The table below gives minimum optical phonon frequency, maximum zone-centre phonon frequency without LO shift, density and mean nearest-neighbour distance for 8 crystals of three elements, all calculated with optB88-vdW using CP2K.

| crystal | structure | min. optical phonon at Γ (cm⁻¹) | max. phonon at Γ, no LO shift (cm⁻¹) | density (g/cm³) | mean nearest-neighbour distance (Å) |
|---|---|---|---|---|---|
| BaPCl | I4mm | -76.38 | 317.7 | 3.515 | 2.62 |
| Si2Ge3Sn | Imm2 | 63.42 | 379.8 | 4.442 | 2.46 |
| GeSb2Se4 | I-4m2 | -133.61 | 130.7 | 5.422 | 2.87 |
| SrSnO2 | P4mm | 135.38 | 353.1 | 5.507 | 2.32 |
| ZnGeN2 | R3m | 127.75 | 719.4 | 5.698 | 1.90 |
| GeSn2C | P-4m2 | 78.56 | 433.7 | 5.787 | 2.41 |
| CaPd2P2 | I4/mmm | 68.65 | 427.8 | 6.107 | 2.50 |
| Mo4TeSe7 | Cm | 94.69 | 319.9 | 6.410 | 2.59 |

Crystals with a higher maximum zone-centre phonon frequency without LO shift mostly have a smaller mean nearest-neighbour distance, though not in every case. One exception is CaPd2P2: its maximum zone-centre phonon frequency without LO shift is higher than that of SrSnO2 (427.8 cm⁻¹ against 353.1 cm⁻¹), yet its mean nearest-neighbour distance is larger (2.50 Å against 2.32 Å).

If you see a negative frequency in this table, read it as imaginary. It tells us that the structure is not stable in the form I computed.